Crystals of space group Cmmm: computed volume per atom, formation energy and density

Calculations with MACE-MPA-0, carried out in MACE 0.3.16, give the volume per atom, formation energy and density of the 13 crystals of space group Cmmm listed below. The mean atomic mass follows from the chemical formula alone and is not a result of the calculations.

| crystal | mean atomic mass (u) | volume per atom (Å³) | formation energy (eV/atom) | density (g/cm³) |
|---|---|---|---|---|
| Si3CO8 | 19 | 7.77 | −1.8296 | 3.99 |
| Mn2AlB2 | 32 | 9.04 | −0.5100 | 5.82 |
| VSi | 40 | 13.00 | −0.3124 | 5.05 |
| BaSr2Ru3O9 | 51 | 12.87 | −1.8814 | 6.53 |
| Ba2Cu3O5 | 55 | 15.54 | −1.5315 | 5.83 |
| Fe3Co | 57 | 11.74 | −0.0154 | 8.01 |
| Fe3Co2Ni | 57 | 11.68 | −0.0144 | 8.15 |
| LaCo4Ni | 72 | 14.58 | −0.0611 | 8.23 |
| LaGaInCo | 96 | 22.04 | −0.3952 | 7.20 |
| Ta2Se5 | 108 | 28.15 | −0.4258 | 6.38 |
| Fe2Ni3Pt3 | 109 | 13.20 | −0.1821 | 13.73 |
| TiW7 | 167 | 16.05 | −0.0243 | 17.27 |
| HfW | 181 | 18.46 | 0.1471 | 16.30 |

On the whole, a higher mean atomic mass goes with a larger volume per atom in this table. Compared with VSi, Fe3Co2Ni has the higher mean atomic mass (57 u against 40 u). Even so, its volume per atom is smaller: 11.68 Å³ against 13.00 Å³. Ta2Se5 and Fe2Ni3Pt3 have nearly the same mean atomic mass, 108 u and 109 u, but clearly different volume per atom, 28.15 Å³ and 13.20 Å³. With 28.15 Å³, Ta2Se5 shows the largest volume per atom of the set, whereas Si3CO8, at 7.77 Å³, shows the smallest volume per atom.